Calculated maximum atomic spin moment and formation energy of crystals that contain nickel

The following table gathers 14 crystals that contain nickel, together with their maximum atomic spin moment and formation energy as calculated at the PBEsol level in SIESTA 5.4.2. Only the mean atomic mass stands apart here, as it is obtained from the formula and not from the calculations.

```
crystal,mean atomic mass (u),max. spin moment of an atom (μB),formation energy (eV/atom)
MgTi2NiO6 (R3),27.47,1.5,-2.6963
CoNi4 (C2/m),58.74,1.7,-0.0040
MnNi2Pd (I-4m2),69.69,3.4,-0.0288
Ni3Pd2Pt3 (Pmmm),121.77,0.8,-0.0193
Co2Ni2PdPt3 (Amm2),115.86,1.9,-0.0487
InCo3NiCu3 (P-6m2),67.62,1.4,0.2058
Ba2NiWO6 (Fm-3m),61.32,1.6,-2.5229
MnFe2Ni5Pd4 (Pmm2),73.81,3.6,-0.0894
MnFeCoNi (Pmm2),57.10,2.4,-0.0045
MnNi2Pd3Ge3 (Amm2),78.83,3.7,-0.3071
Co3Ni2Ru3 (Pmm2),74.67,0.7,0.1155
Fe3NiO (Pm-3m),48.45,2.4,-0.2265
FeNiB2 (I-4m2),34.04,1.0,-0.3960
MnCoNi2 (Pmmm),57.81,2.9,-0.0045
```

The maximum atomic spin moment and the formation energy do not appear to be related in any clear way for these crystals.